**The Young's modulus, density and mean nearest-neighbour distance of crystals that contain gallium**

For this comparison I took 9 crystals that contain gallium and calculated their Young's modulus, density and mean nearest-neighbour distance with PET-OMat-S, using UPET. The mean atomic mass is not a result of the calculations. I read it off the formula.

| crystal | Young's modulus (GPa) | density (g/cm³) | mean atomic mass (u) | mean nearest-neighbour distance (Å) |
|---|---|---|---|---|
| LuMgGa3In3 (P-4m2) | 37 | 7.126 | 94.1 | 3.084 |
| Mg4GaNi5 (P4/m) | 77 | 5.593 | 46.0 | 2.547 |
| AlGa2N3 (Imm2) | 279 | 5.072 | 34.7 | 1.923 |
| AlGaInSb3 (Cm) | 59 | 4.970 | 96.1 | 2.721 |
| CaGa2C2 (P2/m) | 145 | 4.533 | 40.7 | 2.118 |
| Al3GaB2As6 (Cm) | 122 | 4.282 | 51.8 | 2.259 |
| Al2Ga2PN3 (I-42m) | 206 | 4.172 | 33.3 | 2.013 |
| Al6GaBN8 (F-43m) | 322 | 3.606 | 22.2 | 1.818 |
| Al2Ga3P4N (R3m) | 117 | 3.514 | 40.1 | 2.243 |

Crystals with a higher Young's modulus mostly turn out to have a smaller mean nearest-neighbour distance. The rule does not hold for Al3GaB2As6 compared with Al2Ga3P4N. Its Young's modulus is higher (122 GPa versus 117 GPa), but its mean nearest-neighbour distance is larger (2.259 Å versus 2.243 Å).